The table lists volume per atom and density for 13 crystals that contain oxygen, calculated with PET-MAD-S 1.6 in UPET. The mean atomic mass in the table comes from the formula of each crystal rather than from the calculations.

| crystal | volume per atom (Å³) | mean atomic mass (u) | density (g/cm³) |
|---|---|---|---|
| Ca3WO6 (Fm-3m) | 13.597 | 40 | 4.89 |
| Ca2GeO4 (I4/mmm) | 11.694 | 31 | 4.40 |
| LiLaW2O8 (I-4) | 13.441 | 53 | 6.60 |
| MgSiAs2O8 (Amm2) | 11.141 | 28 | 4.10 |
| MgZn3O4 (P3m1) | 11.799 | 36 | 5.00 |
| Sr4RhSbO8 (C2/m) | 14.300 | 50 | 5.83 |
| Mg3Zn2O5 (R-3m) | 9.467 | 28 | 4.98 |
| CuAgO (P4_322) | 15.402 | 62 | 6.74 |
| Ba2NbInO6 (P4/mmm) | 14.439 | 58 | 6.65 |
| Ba2SrWO6 (R-3) | 15.839 | 64 | 6.73 |
| Sc2O3 (P-3m1) | 11.016 | 28 | 4.16 |
| Li8Te3O (Pm-3m) | 18.508 | 38 | 3.40 |
| ZrTiO4 (Cm) | 13.375 | 34 | 4.20 |

On the whole, mean atomic mass and volume per atom rise together in this table: where the mean atomic mass is higher, the volume per atom is mostly larger too. A departure from this pattern is seen for LiLaW2O8 and Li8Te3O. Their mean atomic masses are 53 u and 38 u, so LiLaW2O8 has the higher mean atomic mass, but the volumes per atom are 13.441 Å³ and 18.508 Å³, so the volume per atom of LiLaW2O8 is smaller.

The volume per atom ranges from 9.467 Å³ for Mg3Zn2O5 to 18.508 Å³ for Li8Te3O. The mean volume per atom is 10.802 Å³ for the 3 crystals that contain magnesium and 14.161 Å³ for all other entries.